For 13 crystals that contain silicon, the volume per atom and formation energy given here come from PBEsol calculations run in CP2K 2026.2.

| crystal | structure | volume per atom (Å³) | formation energy (eV/atom) |
|---|---|---|---|
| Si3Sn5 | P-43m | 30.12 | 0.1610 |
| Si2Pb3C3 | P3m1 | 19.36 | 0.9451 |
| ZrTa3Si2 | Pmc2_1 | 16.61 | -0.6383 |
| Zr3V2MoSi3 | Amm2 | 16.29 | -0.6950 |
| ZrTi3Si4 | P2_1/m | 15.38 | -0.8711 |
| PtIrSiGe | Pmn2_1 | 15.27 | -0.5538 |
| Ti3WSi2Ge2 | Pm | 15.25 | -0.3738 |
| Zr3Co2WSi3 | Amm2 | 15.23 | -0.7580 |
| Si5Ge2SnC4 | Pm | 14.26 | 0.5604 |
| TiW2MoSi8 | Cmmm | 13.55 | -0.5202 |
| W2MoSi6 | C2/m | 13.45 | -0.4443 |
| NiPdSi2 | Pmc2_1 | 13.30 | -0.5706 |
| HfCo6Si3Ge3 | P-6m2 | 12.30 | -0.4531 |

The table gives no sign of a systematic relation between volume per atom and formation energy.